Worked example: mean nearest-neighbour distance and density of crystals that contain tin

For this exercise we calculated the mean nearest-neighbour distance and density of 16 crystals that contain tin with PET-MAD-S 1.6, using UPET, and collected the results in the table. No calculation is behind the mean atomic mass. The formula of each crystal determines it.

```
crystal      structure  mean nearest-neighbour distance (Å)  density (g/cm³)  mean atomic mass (u)
Sn2Pb3Te4Se         Cm                                3.080             7.23                   145
SnBi2Se4          Fmmm                                2.922             6.96                   122
GeSnTeSe          Pmm2                                2.843             5.72                    99
MgSnSe2           R-3m                                2.836             5.19                    75
GeSn              F222                                2.790             6.84                    96
CuAgAu4Sn6        P3m1                                2.763            10.39                   139
AuPdSnSb          P3m1                                2.761            10.31                   136
Zr2NiPtSn2         R3m                                2.669             9.15                   112
MgCu4Sn          F-43m                                2.609             7.73                    66
Si5Sn7              Pm                                2.546             4.77                    81
Ge2Sn             C2/m                                2.528             5.43                    88
HfTiSn2S8         C2/m                                2.501             4.39                    60
SiGe2Sn             Pm                                2.463             4.89                    73
Ba3SnO4         I4/mmm                                2.377             6.14                    74
NbSnPb2O6       P4/mmm                                2.193             8.90                    72
TiCd2SnO6           R3                                2.022             6.52                    49
```

No crystal in the table exceeds Sn2Pb3Te4Se in mean nearest-neighbour distance (3.080 Å), and none falls below TiCd2SnO6 (2.022 Å). Crystals with a higher mean atomic mass mostly have a larger mean nearest-neighbour distance as well, although this is a tendency rather than a strict rule. Zr2NiPtSn2 and MgSnSe2 go against this. The mean atomic mass is higher for Zr2NiPtSn2 (112 u) than for MgSnSe2 (75 u), whereas the mean nearest-neighbour distance of Zr2NiPtSn2, 2.669 Å, is smaller than that of MgSnSe2, 2.836 Å.